# Crystals of three elements and their volume per atom and density

Below are 13 crystals of three elements. We calculated their volume per atom and density with PBE, using VASP 6.6.1. The mean atomic mass does not come from the calculations. You can get it from the formula alone. Expect PBE volumes to be slightly too large and PBE densities slightly too low.

| crystal | volume per atom (Å³) | density (g/cm³) | mean atomic mass (u) |
|---|---|---|---|
| In2TeS (P4/mmm) | 25.58 | 6.32 | 97.32 |
| Hf2VC3 (P2/m) | 11.41 | 10.77 | 73.99 |
| HfMo2N3 (C2/m) | 10.70 | 10.67 | 68.74 |
| ZnGaCu2 (P4/mmm) | 13.45 | 8.09 | 65.55 |
| AlCu2Ru (P4/mmm) | 13.03 | 8.13 | 63.79 |
| Hf3SiO8 (Pmm2) | 11.02 | 8.69 | 57.63 |
| NbAgN2 (R-3m) | 12.80 | 7.42 | 57.20 |
| NaTaO3 (P4/mbm) | 12.27 | 6.82 | 50.39 |
| CaLiCu4 (Cmmm) | 16.11 | 5.17 | 50.20 |
| Al5CuRu (P-6m2) | 15.18 | 4.68 | 42.79 |
| GeSnO4 (I-4m2) | 12.58 | 5.62 | 42.56 |
| CdFe5O8 (F-43m) | 11.46 | 5.38 | 37.12 |
| Ca3ZnO4 (P-6m2) | 15.66 | 3.31 | 31.20 |

Crystals with a higher density tend to have a smaller volume per atom. The trend is not strict. For ZnGaCu2 the density is 8.09 g/cm³, for CdFe5O8 it is 5.38 g/cm³. So ZnGaCu2 has the higher density. But the volume per atom of ZnGaCu2 (13.45 Å³) is larger than that of CdFe5O8 (11.46 Å³). ZnGaCu2 has the larger volume per atom, but it is still the denser crystal. The reason is its heavier atoms. Their mean mass is 65.55 u, against 37.12 u for CdFe5O8. Density is mean atomic mass over volume per atom. The volume per atom is largest for In2TeS (25.58 Å³) and smallest for HfMo2N3 (10.70 Å³).